## Results for single layers that contain sulfur, density of states near the Fermi level, energy above the bulk and band gap

For 7 single layers that contain sulfur, I calculated density of states near the Fermi level, energy above the bulk and band gap with PBE+D3(BJ) in VASP, and the table collects them.

| crystal | DOS within 0.2 eV of the Fermi level (states/eV per atom) | energy above the bulk (J/m²) | band gap (eV) |
|---|---|---|---|
| VFeTe2S2 | 0.459 | 0.70 | 0.000 |
| NbW3Se3S5 | 0.452 | 0.61 | 0.000 |
| NbMo2S6 | 0.453 | 0.61 | 0.000 |
| NbMoSeS3 | 0.486 | 0.59 | 0.000 |
| HfTaSe3S | 0.342 | 0.52 | 0.000 |
| LuVS6 | 0.271 | 0.47 | 0.000 |
| Zr2HfTaS8 | 0.345 | 0.45 | 0.000 |

- By and large, the energy above the bulk is higher for crystals whose density of states near the Fermi level is higher.
- Against the tendency, NbMoSeS3 and NbW3Se3S5 stand the other way round in energy above the bulk: NbMoSeS3 has the higher density of states near the Fermi level (0.486 states/eV per atom vs. 0.452 states/eV per atom), but an energy above the bulk of 0.59 J/m², which is lower than 0.61 J/m².
- Of all entries, VFeTe2S2 shows the highest energy above the bulk, 0.70 J/m², and Zr2HfTaS8 the lowest, 0.45 J/m².